For 12 crystals of three elements, the table gives the longitudinal speed of sound, maximum zone-centre phonon frequency without LO shift and minimum optical phonon frequency as calculated with MACE-MPA-0+D3(BJ) in MACE.

\begin{tabular}{lrrr}
\hline
crystal & longitudinal speed of sound (km/s) & max. phonon at Γ, no LO shift (cm⁻¹) & min. optical phonon at Γ (cm⁻¹) \\
\hline
Si2CO6 (C2) & 8.04 & 1150 & 135.94 \\
Zr3HfO8 (R-3m) & 7.13 & 660 & 81.39 \\
Ce2TiO6 (P-3m1) & 6.67 & 568 & -149.24 \\
Ca2PtO4 (Pbam) & 5.57 & 538 & 93.76 \\
Lu4S5O (Cm) & 4.06 & 528 & 58.04 \\
ScInN2 (P3m1) & 5.75 & 519 & 111.93 \\
Y4S5O (Cm) & 5.13 & 502 & 72.00 \\
BeSnAs2 (R3m) & 4.62 & 425 & 66.17 \\
NiRuSi2 (P2\_1) & 6.96 & 403 & 130.19 \\
ZrSnS4 (Imma) & 4.55 & 328 & 44.77 \\
In2SbP (P-4m2) & 3.85 & 288 & 50.03 \\
GaIn4As5 (R3m) & 3.98 & 246 & 30.06 \\
\hline
\end{tabular}

The table places Si2CO6 at one end of the longitudinal speed of sound range, with 8.04 km/s, and In2SbP at the other, with 3.85 km/s. Crystals with a higher longitudinal speed of sound mostly have a higher maximum zone-centre phonon frequency without LO shift as well. The tendency does not hold for NiRuSi2 and Lu4S5O. With 6.96 km/s against 4.06 km/s, NiRuSi2 has the higher longitudinal speed of sound, yet its maximum zone-centre phonon frequency without LO shift (403 cm⁻¹) is lower than that of Lu4S5O (528 cm⁻¹). A negative value in this table stands for an imaginary phonon frequency, which means the structure is not stable in this form.